## Density of states near the Fermi level, outward shift of the neighbours, maximum shift of a host atom and defect formation energy of titanium vacancies in crystals that contain aluminium

The table below gives the density of states near the Fermi level, outward shift of the neighbours, maximum shift of a host atom and defect formation energy of 9 titanium vacancies in crystals that contain aluminium, calculated with r2SCAN in VASP 6.6.1.

| crystal | crystal structure | defect | DOS within 0.4 eV of the Fermi level (states/eV per atom) | mean outward shift of neighbours (Å) | max. shift of a host atom (Å) | defect formation energy (eV) |
|---|---|---|---|---|---|---|
| TiAl3 | C2/m | Ti vacancy, cell of 23 atoms | 0.6 | 0.00 | 0.06 | 2.27 |
| Ti3NbAl2C2 | P3m1 | Ti vacancy (site 2 of 3), cell of 31 atoms | 0.5 | 0.09 | 0.09 | 5.89 |
| Ti3Al8Mo | Amm2 | Ti vacancy (site 3 of 3), cell of 35 atoms | 0.4 | -0.04 | 0.08 | 1.68 |
| TiAl2 | I4_1/amd | Ti vacancy, cell of 23 atoms | 0.4 | -0.02 | 0.06 | 2.28 |
| Ti2AlN | P6_3/mmc | Ti vacancy, cell of 31 atoms | 0.4 | 0.08 | 0.08 | 3.65 |
| TiNbAlC | P-6m2 | Ti vacancy, cell of 31 atoms | 0.3 | 0.09 | 0.09 | 5.02 |
| Ti2TaNbAl12 | Pmmm | Ti vacancy, cell of 31 atoms | 0.3 | -0.01 | 0.11 | 2.98 |
| TiAl6W | Cmmm | Ti vacancy, cell of 31 atoms | 0.3 | -0.01 | 0.12 | 2.44 |
| TiTaAl6 | Cmmm | Ti vacancy, cell of 31 atoms | 0.3 | 0.00 | 0.11 | 2.45 |

In terms of defect formation energy, the Ti vacancy in Ti3NbAl2C2 (5.89 eV) and the Ti vacancy in Ti3Al8Mo (1.68 eV) mark the two ends of the range. Taken as a whole, the table suggests that a larger outward shift of the neighbours usually accompanies a higher defect formation energy. The Ti vacancy in Ti2TaNbAl12 and the Ti vacancy in TiAl3 illustrate an exception: the defect formation energy of the Ti vacancy in Ti2TaNbAl12 (2.98 eV) is higher than that of the Ti vacancy in TiAl3 (2.27 eV), but the outward shift of the neighbours of the Ti vacancy in Ti2TaNbAl12 (-0.01 Å) is smaller than that of the Ti vacancy in TiAl3 (0.00 Å). Among the crystals that contain niobium, 3 in all, the mean defect formation energy comes to 4.63 eV, whereas the other entries give a mean of 2.46 eV.